### The density and mean nearest-neighbour distance of crystals of space group C222, as calculated

For 13 crystals of space group C222, the density and mean nearest-neighbour distance were calculated with MACE-MPA-0, using MACE, and are collected in the following table. The column with the mean atomic mass is given by the formula alone and is not a calculated result.

```json
[
  {"crystal": "Zr2HfGeO8", "mean atomic mass (u)": 47, "density (g/cm³)": 5.7, "mean nearest-neighbour distance (Å)": 2.01},
  {"crystal": "AlGaInSb2As", "mean atomic mass (u)": 88, "density (g/cm³)": 6.1, "mean nearest-neighbour distance (Å)": 2.77},
  {"crystal": "Y2Fe3CoB4", "mean atomic mass (u)": 45, "density (g/cm³)": 6.1, "mean nearest-neighbour distance (Å)": 2.18},
  {"crystal": "Al8CoCu2Pt", "mean atomic mass (u)": 50, "density (g/cm³)": 5.5, "mean nearest-neighbour distance (Å)": 2.52},
  {"crystal": "ZrTi2NbO8", "mean atomic mass (u)": 34, "density (g/cm³)": 4.3, "mean nearest-neighbour distance (Å)": 2.01},
  {"crystal": "In8CuAu", "mean atomic mass (u)": 118, "density (g/cm³)": 7.9, "mean nearest-neighbour distance (Å)": 2.79},
  {"crystal": "Al4Ga2SbAs4P", "mean atomic mass (u)": 58, "density (g/cm³)": 4.1, "mean nearest-neighbour distance (Å)": 2.46},
  {"crystal": "TaNbCr2O8", "mean atomic mass (u)": 42, "density (g/cm³)": 5.6, "mean nearest-neighbour distance (Å)": 2.00},
  {"crystal": "Y2FeCo3B4", "mean atomic mass (u)": 45, "density (g/cm³)": 6.3, "mean nearest-neighbour distance (Å)": 2.18},
  {"crystal": "Zr2CrSi6", "mean atomic mass (u)": 45, "density (g/cm³)": 5.0, "mean nearest-neighbour distance (Å)": 2.54},
  {"crystal": "AlSi2O6", "mean atomic mass (u)": 20, "density (g/cm³)": 2.2, "mean nearest-neighbour distance (Å)": 1.63},
  {"crystal": "Ga3Sb2P", "mean atomic mass (u)": 81, "density (g/cm³)": 5.1, "mean nearest-neighbour distance (Å)": 2.50},
  {"crystal": "In8NiAu", "mean atomic mass (u)": 117, "density (g/cm³)": 8.0, "mean nearest-neighbour distance (Å)": 2.74}
]
```

The largest mean nearest-neighbour distance in the table is found for In8CuAu (2.79 Å), and the smallest for AlSi2O6 (1.63 Å). The mean nearest-neighbour distance and the mean atomic mass broadly rise together: the crystals with a larger mean nearest-neighbour distance mostly have a higher mean atomic mass. This does not hold for Zr2CrSi6 and Al4Ga2SbAs4P. The mean nearest-neighbour distance of Zr2CrSi6 is larger (2.54 Å against 2.46 Å), but its mean atomic mass is lower, at 45 u against 58 u.